Formation energy, volume per atom and maximum atomic spin moment of crystals that contain nickel

The following table contains calculated values of formation energy, volume per atom and maximum atomic spin moment for 17 crystals that contain nickel. The calculations were carried out in VASP with PBE+U. No calculation is needed for the mean atomic mass, since it follows from the formula of each crystal.

| crystal | structure | formation energy (eV/atom) | volume per atom (Å³) | mean atomic mass (u) | max. spin moment of an atom (μB) |
|---|---|---|---|---|---|
| EuNi10P2 | P4/nmm | -0.29 | 12.0 | 61.60 | 6.64 |
| Tl2FeNiF7 | Imma | -2.37 | 15.9 | 59.66 | 4.41 |
| Ni2AgAuF6 | Cmcm | -1.70 | 12.7 | 53.62 | 1.83 |
| NaNiW2O8 | P-3m1 | -1.81 | 15.7 | 48.11 | 1.74 |
| Cs2KNiF6 | Fm-3m | -2.67 | 18.9 | 47.76 | 2.33 |
| Cd2Ni2OF6 | Fd-3m | -2.24 | 12.7 | 42.93 | 1.83 |
| Rb3NiF6 | P-1 | -2.64 | 18.9 | 42.91 | 2.33 |
| Sr4Ni9O17 | C2 | -1.52 | 12.7 | 38.36 | 2.02 |
| NiCu2F5 | C2/c | -1.85 | 12.1 | 35.10 | 1.84 |
| K3YNi2O6 | Pnnm | -1.79 | 18.7 | 34.96 | 1.94 |
| Ni3As2O8 | Cmce | -1.54 | 10.9 | 34.92 | 1.79 |
| MnCo2Ni3O8 | R-3m | -1.39 | 10.3 | 34.06 | 3.18 |
| Cr4CoNiO8 | Imm2 | -2.09 | 10.8 | 32.40 | 2.94 |
| K14Ni2O9 | P1 | -1.24 | 20.9 | 32.35 | 1.79 |
| K3Ni2F9 | P6_3/mmc | -2.46 | 15.2 | 28.98 | 2.29 |
| MgNi3Si2O8 | P-3m1 | -2.37 | 10.6 | 27.47 | 1.77 |
| Li6NiOF6 | I4/mmm | -2.89 | 8.6 | 16.45 | 1.76 |

The lowest formation energy in this set, -2.89 eV/atom, belongs to Li6NiOF6, and the highest formation energy, -0.29 eV/atom, belongs to EuNi10P2. In this table, mean atomic mass and formation energy are not related in any clear way. The 8 crystals that contain fluorine have a mean formation energy of -2.35 eV/atom. For the others, a mean of -1.56 eV/atom is found. Calculations like these are not able to show that every one of these crystals can be made. A number of them exist only on paper.